**Table: mean nearest-neighbour distance and surface energy for films that contain oxygen**

What follows are 11 films that contain oxygen with their mean nearest-neighbour distance and surface energy. Every value comes from our own SevenNet-0 calculations in SevenNet.

```
crystal           crystal structure    film  mean nearest-neighbour distance (Å)  surface energy (J/m²)
IrO2(100)                    rutile  11.4 Å                                 1.96                  1.135
HfO2(100)                    Pca2_1  10.4 Å                                 2.01                  1.134
ZrO2(100)                  P4_2/nmc   9.1 Å                                 2.09                  1.244
LaOF(11-20)                    R-3m   4.0 Å                                 2.29                  0.668
Mg2ZnO3(11-20)                P-3m1   9.0 Å                                 2.05                  1.894
TiGeO4(100)                    Cmmm  12.8 Å                                 1.87                  0.465
TiO2(001)                      Pbcn   9.8 Å                                 1.84                  0.885
MgCuO2(100)                  Pmn2_1   9.9 Å                                 1.92                  0.922
TaAlO4(100)                    C2/m  17.4 Å                                 1.88                  1.361
Mg2ZnCdO4(11-20)               R-3m   6.1 Å                                 2.05                  1.465
MnO2(001)                    rutile   5.8 Å                                 1.81                  1.456
```

Do not look for a trend between the surface energy and the mean nearest-neighbour distance here, because the table does not show one. Split the table in two: the 3 crystals that contain magnesium average 1.427 J/m² in surface energy, and the rest average 1.044 J/m². No crystal in the table has a surface energy above that of Mg2ZnO3(11-20) (1.894 J/m²) or below that of TiGeO4(100) (0.465 J/m²).